For 14 crystals of two elements we computed the Fermi velocities at the r2SCAN level in Quantum ESPRESSO. The results are given in the following table. We took structures that had already been relaxed with PBE. Unlike the other columns, the mean atomic mass is simply worked out from the formula.

```
crystal   structure  mean atomic mass (u)  mean Fermi velocity (×10⁵ m/s)
WSi2         P6/mmm                    80                            8.39
WMo2           Fmmm                   125                            7.49
LaCu2        P6/mmm                    89                            5.77
IrRu        WC type                   147                            5.36
CsRb         P4/mmm                   109                            5.01
TiMo           R-3m                    72                            4.33
TiMo      CsCl type                    72                            4.25
FeCo           R-3m                    57                            3.75
TaV            R-3m                   116                            3.73
Co3Ir          Pmm2                    92                            3.27
TiS         WC type                    40                            2.48
FeSi2        P4/mmm                    37                            2.47
VN         wurtzite                    32                            2.44
Ti3Ag    Cu3Au type                    63                            1.63
```

Crystals with a higher Fermi velocity tend to have a higher mean atomic mass as well, though not in every case. For WSi2 against TaV it works the other way: the higher Fermi velocity belongs to WSi2 (8.39 ×10⁵ m/s against 3.73 ×10⁵ m/s), but the mean atomic mass of WSi2 is lower (80 u against 116 u). The Fermi velocity barely differs between FeCo (3.75 ×10⁵ m/s) and TaV (3.73 ×10⁵ m/s), yet the mean atomic mass is 57 u for the first and 116 u for the second. Of all the crystals listed, WSi2 has the highest Fermi velocity at 8.39 ×10⁵ m/s, while Ti3Ag has the lowest at 1.63 ×10⁵ m/s.